# Calculated formation energies of crystals that contain molybdenum

The following table holds results for 11 crystals that contain molybdenum, namely their formation energies. These were computed with r2SCAN in GPAW. The mean atomic mass in the table is not a result of the calculations. It follows directly from the chemical formula.

| crystal | structure | formation energy (eV/atom) | mean atomic mass (u) |
|---|---|---|---|
| NbMoO4 | C2/m | -2.3425 | 42.1 |
| W3MoO12 | Pmmm | -2.1939 | 52.5 |
| WMoO6 | P4/mmm | -2.1146 | 47.0 |
| TaMoN2 | P-6m2 | -0.8129 | 76.2 |
| Ti2TaMoSi4 | Pmm2 | -0.3562 | 60.6 |
| TiRuMo2CN | Imm2 | -0.3471 | 61.1 |
| MoAs2 | C2/m | -0.2852 | 81.9 |
| NbMoSi2Ge2 | F222 | -0.2634 | 65.0 |
| W5Mo2N7 | P-6m2 | -0.2469 | 86.4 |
| TaMo3 | R-3m | -0.0972 | 117.2 |
| Co3Mo3Si2Sn2 | Pm | 0.0152 | 75.8 |

- The two ends of the formation energy column are Co3Mo3Si2Sn2, whose value of 0.0152 eV/atom is the highest, and NbMoO4, whose value of -2.3425 eV/atom is the lowest.
- In this table, a higher formation energy mostly goes along with a higher mean atomic mass.
- One exception is TiRuMo2CN compared with TaMoN2: its formation energy is higher, -0.3471 eV/atom against -0.8129 eV/atom, but its mean atomic mass of 61.1 u is lower than the 76.2 u of TaMoN2.
- Among the crystals, 3 contain oxygen. Their mean formation energy is -2.2170 eV/atom, compared with -0.2992 eV/atom for the remaining ones.

The calculations describe the crystals as given, but they do not establish that all of them can be made. Some have so far existed only on paper.